In VASP, with PBEsol, the surface energy, mean nearest-neighbour distance and work function were calculated for 12 films with (111) faces, and the table reports the results.

```
crystal     crystal structure    film  surface energy (J/m²)  mean nearest-neighbour distance (Å)  work function (eV)
YSn3(111)          Cu3Au type  13.4 Å                  0.549                               3.1381                 4.0
Mg3Pd(111)         Cu3Au type  12.0 Å                  0.915                               2.8375                 4.1
Mo(111)                   bcc   8.1 Å                  3.380                               2.5611                 4.1
PdSb2(111)               Pa-3   7.5 Å                  1.025                               2.7095                 4.3
PtSn2(111)           fluorite   7.4 Å                  0.647                               2.7692                 4.3
Al2Cu(111)       antifluorite  16.5 Å                  1.386                               2.4682                 4.4
Te(111)                 Pm-3m   7.3 Å                  0.645                               2.9996                 4.6
Cu(111)                   fcc  10.3 Å                  1.620                               2.5129                 4.9
ZnAu3(111)         Cu3Au type   7.0 Å                  0.931                               2.8166                 5.0
Ru(111)                   fcc   4.4 Å                  2.632                               2.5046                 5.1
Co(111)                   fcc  22.0 Å                  2.514                               2.4256                 5.2
Pt(111)                   fcc   6.8 Å                  1.894                               2.7694                 5.9
```

The largest mean nearest-neighbour distance in the table belongs to YSn3(111) (3.1381 Å), the smallest to Co(111) (2.4256 Å). Crystals with a larger mean nearest-neighbour distance mostly have a lower surface energy. An exception is Mo(111) against Al2Cu(111): Mo(111) has the larger mean nearest-neighbour distance of the two (2.5611 Å against 2.4682 Å), yet its surface energy of 3.380 J/m² is higher than that of Al2Cu(111) (1.386 J/m²).